### Distance to the site's neighbours, density of states near the Fermi level and change in volume per atom of point defects in crystals that contain lead

Calculations with PBEsol in VASP give the distance to the site's neighbours, density of states near the Fermi level and change in volume per atom of the 13 point defects in crystals that contain lead shown in the table.

<table>
<tr><th>crystal</th><th>crystal structure</th><th>defect</th><th>mean distance to neighbours (Å)</th><th>DOS within 0.4 eV of the Fermi level (states/eV per atom)</th><th>change in volume (%)</th></tr>
<tr><td>BaFe2PbO6</td><td>P4/mmm</td><td>16.7% F</td><td>2.1900</td><td>0.31</td><td>3.24</td></tr>
<tr><td>LaAgPb5</td><td>P4/mmm</td><td>Hf-doped, cell of 28 atoms</td><td>3.3633</td><td>0.55</td><td>-1.46</td></tr>
<tr><td>SiGe2Pb</td><td>R3m</td><td>Ga-doped, cell of 28 atoms</td><td>2.4975</td><td>0.17</td><td>0.02</td></tr>
<tr><td>Si4PbC5</td><td>P3m1</td><td>5% B</td><td>1.9463</td><td>0.08</td><td>0.82</td></tr>
<tr><td>Zr3Hf2Pb</td><td>P-6m2</td><td>8.33% Ti</td><td>3.1437</td><td>0.92</td><td>-0.98</td></tr>
<tr><td>SiSn2Pb</td><td>Pmm2</td><td>12.5% In</td><td>2.6945</td><td>0.16</td><td>-0.92</td></tr>
<tr><td>Si3Pb</td><td>R3m</td><td>16.7% As</td><td>2.6471</td><td>0.39</td><td>2.73</td></tr>
<tr><td>NbPbO3</td><td>cubic perovskite</td><td>14.3% In</td><td>2.9076</td><td>0.32</td><td>-0.21</td></tr>
<tr><td>MgAu2Sn2Pb</td><td>R3m</td><td>25% Ge</td><td>2.7415</td><td>0.39</td><td>-2.36</td></tr>
<tr><td>CaSnPb2</td><td>P4/mmm</td><td>25% Sr</td><td>3.4516</td><td>0.41</td><td>1.23</td></tr>
<tr><td>Ga4SiPb</td><td>R3m</td><td>25% Sn</td><td>3.1391</td><td>0.46</td><td>6.53</td></tr>
<tr><td>Si2Ge3Pb</td><td>Cm</td><td>25% Al</td><td>2.4747</td><td>0.19</td><td>1.11</td></tr>
<tr><td>Si5Pb</td><td>P3m1</td><td>Al-doped, cell of 24 atoms</td><td>2.4092</td><td>0.12</td><td>-2.15</td></tr>
</table>

The change in volume per atom and the distance to the site's neighbours show no clear relation in this table. At one end of the change in volume per atom range stands Ga4SiPb with 25% Sn with 6.53 %. At the other end stands MgAu2Sn2Pb with 25% Ge with -2.36 %.